### Table of density and volume per atom for crystals of space group P4/mmm

This table covers 9 crystals of space group P4/mmm. Their density and volume per atom were calculated with BEEF-vdW using VASP 6.6.1.

| crystal | density (g/cm³) | volume per atom (Å³) |
|---|---|---|
| TaVC2 | 10.331 | 10.28 |
| BaAl2SnO6 | 6.033 | 11.17 |
| NbAl5Ni4 | 5.876 | 13.07 |
| Ti3Co2Cu | 6.585 | 13.66 |
| TaWSi4 | 9.356 | 14.11 |
| NbAl5Rh4 | 7.448 | 14.26 |
| TiNbAl2 | 4.902 | 16.49 |
| Pt2SeS | 11.702 | 17.78 |
| GaInP2 | 5.215 | 19.62 |

GaInP2 shows the largest volume per atom in the table (19.62 Å³), while TaVC2 shows the smallest (10.28 Å³). Across these crystals, densities and volumes per atom vary without evident connection. Mean atomic mass in u, divided by volume per atom in Å³ and multiplied by 1.6605, gives the density in g/cm³.